**Crystals with the Heusler structure, calculated formation energy, lattice parameter a and density**

This table holds calculated formation energy, lattice parameter a and density for 11 crystals with the Heusler structure. The calculations used LDA and were run in VASP. Mean atomic mass comes from the chemical formula, not from the calculations.

```
crystal,formation energy (eV/atom),a (Å),density (g/cm³),mean atomic mass (u)
MnCrAl2,-0.04,5.845,5.4,40
LiAl2Pd,-0.69,5.997,5.2,42
MnAlNi2,-0.32,5.643,7.4,50
Co2CuSn,-0.01,5.800,10.2,75
Al2CoIr,-0.83,5.804,10.4,76
Al2CuIr,-0.60,5.930,9.9,77
V2AlRe,-0.20,5.976,9.8,79
LiAuPd2,-0.26,6.133,12.0,104
TaCuRu2,-0.07,6.031,13.5,112
AgAuPd2,-0.03,6.255,14.0,129
HgPd2Sb,-0.25,6.525,12.8,134
```

- Of all crystals listed, HgPd2Sb has the largest lattice parameter a (6.525 Å) and MnAlNi2 the smallest (5.643 Å).
- A higher mean atomic mass tends to go with a larger lattice parameter a. This is a tendency, not a strict rule.
- The tendency does not hold for Al2CoIr and LiAl2Pd. Here Al2CoIr has the higher mean atomic mass, 76 u against 42 u, but a smaller lattice parameter a, 5.804 Å against 5.997 Å.
- Of the crystals listed, 4 contain palladium. Their mean lattice parameter a is 6.228 Å, against 5.861 Å for the others.

LDA tends to underestimate volumes slightly. As a result, densities come out slightly high.